### Maximum atomic spin moment and distance to the site's neighbours computed for point defects in crystals that contain oxygen

The following table gives calculated maximum atomic spin moment and distance to the site's neighbours for 8 point defects in crystals that contain oxygen. The calculations used PBEsol and were carried out with the unnamed plane-wave code.

```json
[
  {"crystal": "CaAl2O4", "crystal structure": "P2_1/m", "defect": "Sc-doped, cell of 28 atoms", "max. spin moment of an atom (μB)": 0.5, "mean distance to neighbours (Å)": 2.3603},
  {"crystal": "ZnCdSn2O6", "crystal structure": "R3", "defect": "In-doped, cell of 40 atoms", "max. spin moment of an atom (μB)": 0.1, "mean distance to neighbours (Å)": 2.1802},
  {"crystal": "Ca2SnO4", "crystal structure": "Pbam", "defect": "C-doped, cell of 56 atoms", "max. spin moment of an atom (μB)": 1.2, "mean distance to neighbours (Å)": 2.1028},
  {"crystal": "Fe2TeSO8F2", "crystal structure": "C2", "defect": "Mg-doped, cell of 28 atoms", "max. spin moment of an atom (μB)": 3.7, "mean distance to neighbours (Å)": 2.0415},
  {"crystal": "KNaTa2O6", "crystal structure": "P4/mmm", "defect": "N-doped, cell of 40 atoms", "max. spin moment of an atom (μB)": 0.5, "mean distance to neighbours (Å)": 2.0191},
  {"crystal": "LiTaO3", "crystal structure": "R3c", "defect": "Ti-doped, cell of 40 atoms", "max. spin moment of an atom (μB)": 0.1, "mean distance to neighbours (Å)": 1.9688},
  {"crystal": "YScSi2O7", "crystal structure": "C2", "defect": "Sb-doped, cell of 33 atoms", "max. spin moment of an atom (μB)": 0.2, "mean distance to neighbours (Å)": 1.9577},
  {"crystal": "TiNiO3", "crystal structure": "R-3", "defect": "N-doped, cell of 40 atoms", "max. spin moment of an atom (μB)": 1.5, "mean distance to neighbours (Å)": 1.9510}
]
```

In this table, the maximum atomic spin moment and the distance to the site's neighbours show no clear relation. Values of the distance to the site's neighbours lie between 1.9510 Å, for N-doped TiNiO3, and 2.3603 Å, for Sc-doped CaAl2O4.